We calculated the net spin moment per atom, mean nearest-neighbour distance and density of states near the Fermi level for 14 crystals that contain vanadium and collected the results in the table below. The method was PBEsol, and the program was VASP.

\begin{tabular}{lrrr}
\hline
crystal & net moment per atom (μB) & mean nearest-neighbour distance (Å) & DOS within 0.2 eV of the Fermi level (states/eV per atom) \\
\hline
HfV (CsCl type) & 1.0 & 2.823 & 1.62 \\
VPt3 (I4/mmm) & 0.1 & 2.715 & 0.93 \\
V2Cu3Ir3 (P-4m2) & 0.2 & 2.586 & 0.93 \\
Li2VSe2 (P-4m2) & 0.6 & 2.525 & 0.46 \\
V3CoNi3Si (Pm) & 0.2 & 2.378 & 1.09 \\
V2Mn2SiGe (P4mm) & 0.5 & 2.373 & 0.70 \\
Hf3VN4 (Pm-3m) & 0.2 & 2.212 & 0.45 \\
Hf2TiVN4 (Cmmm) & 0.1 & 2.171 & 0.42 \\
ZrHfV2N4 (P4/mmm) & 0.2 & 2.160 & 0.72 \\
HfTiNbVN4 (P2/m) & 0.0 & 2.150 & 0.47 \\
Zr2VCN2 (I4mm) & 0.1 & 2.130 & 0.56 \\
La2VZnO6 (P4/mmm) & 0.1 & 2.053 & 0.30 \\
VAlC2 (P3m1) & 0.0 & 1.973 & 0.27 \\
HfV2O6 (C2) & 0.2 & 1.785 & 0.25 \\
\hline
\end{tabular}

Next we compared the mean nearest-neighbour distance with the density of states near the Fermi level. Crystals with a larger mean nearest-neighbour distance mostly had a higher density of states near the Fermi level as well, though not in every case. The trend breaks for Li2VSe2 and ZrHfV2N4. Although the mean nearest-neighbour distance of Li2VSe2 is larger (2.525 Å, compared with 2.160 Å for ZrHfV2N4), the density of states near the Fermi level of Li2VSe2 is lower (0.46 states/eV per atom, compared with 0.72 states/eV per atom). Of all the crystals, HfV had the highest density of states near the Fermi level (1.62 states/eV per atom), while HfV2O6 had the lowest (0.25 states/eV per atom).